The table below gives the bulk modulus, density and maximum zone-centre phonon frequency without LO shift of 15 crystals that contain tin, all calculated with PET-OMat-S in UPET.

| crystal | bulk modulus (GPa) | density (g/cm³) | max. phonon at Γ, no LO shift (cm⁻¹) |
|---|---|---|---|
| SiSnC8 (Cm) | 260.70 | 4.864 | 1118.8 |
| SiSnC2 (P6_3mc) | 156.70 | 5.301 | 859.4 |
| K2WSnO6 (Fm-3m) | 153.63 | 5.982 | 855.3 |
| Si5Sn3 (Pm) | 57.87 | 4.027 | 443.6 |
| Si2Ge5Sn5 (Cm) | 47.92 | 4.991 | 372.5 |
| MgCo6Sn6 (P6/mmm) | 122.50 | 8.566 | 268.9 |
| Ni5AgSn2 (Amm2) | 147.13 | 9.561 | 242.3 |
| Ga3Sn (Cm) | 42.42 | 5.894 | 212.4 |
| Ta6GeSn (Pm-3) | 181.66 | 14.598 | 209.2 |
| CoAu3Sn4 (P2/m) | 80.38 | 10.713 | 204.6 |
| NiAg2Sn (P4/nmm) | 90.39 | 9.554 | 186.3 |
| Fe2Pt2SnSb (R3m) | 119.65 | 10.493 | 176.5 |
| Ge3SnTe4 (R-3m) | 41.47 | 6.180 | 157.7 |
| ZnPtSn8 (C222) | 46.07 | 7.848 | 151.4 |
| GdYPt2Sn2 (R3m) | 87.35 | 9.726 | 149.6 |

The table suggests that the density tends to be lower in crystals whose maximum zone-centre phonon frequency without LO shift is higher, at least as a rule. Ta6GeSn has a higher maximum zone-centre phonon frequency without LO shift than ZnPtSn8 (209.2 cm⁻¹ against 151.4 cm⁻¹), but its density, 14.598 g/cm³, is higher than that of ZnPtSn8, 7.848 g/cm³. Ni5AgSn2 is another exception: its maximum zone-centre phonon frequency without LO shift is higher than that of Ge3SnTe4 (242.3 cm⁻¹ against 157.7 cm⁻¹), yet its density is higher (9.561 g/cm³ against 6.180 g/cm³). The 4 crystals that contain silicon have a mean density of 4.796 g/cm³, compared with 9.010 g/cm³ for the rest.